## Crystals of space group Pmm2 that contain oxygen: calculated band gaps

The values of band gaps below were calculated, not measured. They cover 6 crystals of space group Pmm2 that contain oxygen and were obtained with SCAN in VASP. All structures come from an earlier relaxation with PBEsol. The formula of each crystal fixes its mean atomic mass. The calculations play no part in it.

| crystal | mean atomic mass (u) | band gap (eV) |
|---|---|---|
| VPb2SbO6 | 68.31 | 0.00 |
| W3MoO12 | 52.47 | 0.66 |
| Ta2O5 | 63.13 | 2.43 |
| CaTi2PbO6 | 43.90 | 2.77 |
| CaZr2PbO6 | 52.57 | 3.61 |
| CaHf2PbO6 | 70.03 | 3.63 |

Of all entries, CaHf2PbO6 has the largest band gap (3.63 eV). VPb2SbO6 has the smallest (0.00 eV). Knowing the mean atomic mass of a crystal here says little about its band gap. The band gap increases steadily along CaTi2PbO6 2.77 eV, CaZr2PbO6 3.61 eV, CaHf2PbO6 3.63 eV. Only one element changes, going down its group. With a mean atomic mass of 52.47 u, W3MoO12 nearly matches CaZr2PbO6 at 52.57 u. The band gap is 0.66 eV for W3MoO12 but 3.61 eV for CaZr2PbO6.